# Calculated bulk modulus and elastic constant C33 for crystals of three elements

The table lists 12 crystals of three elements with their bulk modulus and elastic constant C33. Every value comes from my PBE+D3 calculations in SIESTA 5.4.2.

| crystal | structure | bulk modulus (GPa) | C33 (GPa) |
|---|---|---|---|
| Ga3SbP2 | I-4m2 | 64 | 100.5 |
| Zn3CdSe4 | P3m1 | 63 | 112.6 |
| HgCdTe2 | P-4m2 | 51 | 64.2 |
| CsAgF2 | P4/mmm | 34 | 70.8 |
| AlIn2N3 | I-4m2 | 142 | 186.8 |
| CsNaF2 | P4/mmm | 31 | 61.4 |
| CsKF2 | P4/mmm | 27 | 54.4 |
| AlIn2Sb3 | I-4m2 | 45 | 65.0 |
| CsRbF2 | P4/mmm | 24 | 52.1 |
| Ga2CdSe4 | I-4 | 37 | 50.2 |
| Zn2TeSe | P3m1 | 50 | 97.6 |
| MgHgI4 | P-4m2 | 14 | 16.2 |

The elastic constant C33 ranges from 16.2 GPa for MgHgI4 up to 186.8 GPa for AlIn2N3. There is a loose tendency for crystals with a higher bulk modulus to have a higher elastic constant C33 too. Compare HgCdTe2 with CsAgF2. The bulk modulus of HgCdTe2 is 51 GPa, that of CsAgF2 34 GPa, but the elastic constant C33 of HgCdTe2, 64.2 GPa, is lower than that of CsAgF2, 70.8 GPa. The series CsNaF2 61.4 GPa, CsKF2 54.4 GPa, CsRbF2 52.1 GPa shows the elastic constant C33 dropping steadily as the element moves down the group.